For 8 crystals of space group P4/mmm, the elastic constant C12, elastic constant C44 and mean nearest-neighbour distance were computed at the AM05 level in SIESTA 5.4.2 and are listed here.

```
crystal    C12 (GPa)  C44 (GPa)  mean nearest-neighbour distance (Å)
KGeI2Br            7          8                                 3.07
HfSF2             11         26                                 2.15
TiSF2             14         34                                 2.04
LiInSe            15          4                                 2.68
CsMg4As2P         16         13                                 2.80
CsPbIF2           31          4                                 2.86
ScAlN2            58        205                                 2.15
MgZr2N3Cl         85         25                                 2.22
```

Crystals with a larger mean nearest-neighbour distance mostly had a lower elastic constant C44, though not in every case. An exception to this was found in KGeI2Br compared with LiInSe: 3.07 Å against 2.68 Å for the mean nearest-neighbour distance, which is larger for KGeI2Br, but 8 GPa against 4 GPa for the elastic constant C44, which is higher for KGeI2Br. At the top of the range for mean nearest-neighbour distance was KGeI2Br with 3.07 Å. At the bottom was TiSF2 with 2.04 Å.